Below are the volume per atom and longitudinal speed of sound of 21 crystals of three elements. All values were calculated with r2SCAN using the unnamed code.

| crystal | volume per atom (Å³) | longitudinal speed of sound (km/s) |
|---|---|---|
| Sc2InN3 (P-3m1) | 11.8 | 8.1 |
| SnPb3S4 (Pm-3m) | 26.2 | 3.8 |
| InAu7O4 (C2/m) | 18.6 | 2.7 |
| TiCo2Hg (Heusler) | 13.5 | 4.9 |
| Na2PdC2 (P-3m1) | 17.9 | 4.9 |
| Al5InP6 (P31m) | 21.3 | 7.3 |
| La3AlN (Pm-3m) | 26.5 | 4.8 |
| AlIn2Sb3 (C222_1) | 33.1 | 4.0 |
| Al2RhOs (Heusler) | 13.3 | 6.2 |
| TaInO4 (P2/c) | 12.1 | 6.0 |
| Sc2AlRu (P4/mmm) | 17.6 | 6.3 |
| PdW2B2 (Immm) | 11.3 | 5.8 |
| MgHgTe2 (R3m) | 34.6 | 3.1 |
| HfTiC2 (P4/nmm) | 11.4 | 7.4 |
| YNiBi (half-Heusler) | 22.4 | 4.3 |
| GaAlP2 (P-4m2) | 20.4 | 7.1 |
| Ga3AlN4 (Pm) | 11.1 | 8.1 |
| Si4GeSn3 (P-43m) | 25.7 | 5.4 |
| TaW2N3 (P-62m) | 10.4 | 6.4 |
| ZrW3C4 (R-3m) | 10.9 | 6.7 |
| Ta2VN3 (R32) | 10.1 | 7.4 |

PdW2B2 and Ga3AlN4 have almost the same volume per atom (11.3 Å³ and 11.1 Å³), but their longitudinal speed of sound differs clearly, 5.8 km/s against 8.1 km/s. On the whole, the longitudinal speed of sound goes down as the volume per atom goes up, although some crystals may not fit the trend. A case that breaks the pattern is Al5InP6 next to PdW2B2. Its volume per atom is larger, 21.3 Å³ compared with 11.3 Å³, and still its longitudinal speed of sound is higher, 7.3 km/s compared with 5.8 km/s. If we take only the 5 crystals that contain nitrogen, their mean longitudinal speed of sound is 7.0 km/s, while the rest of the table averages 5.4 km/s.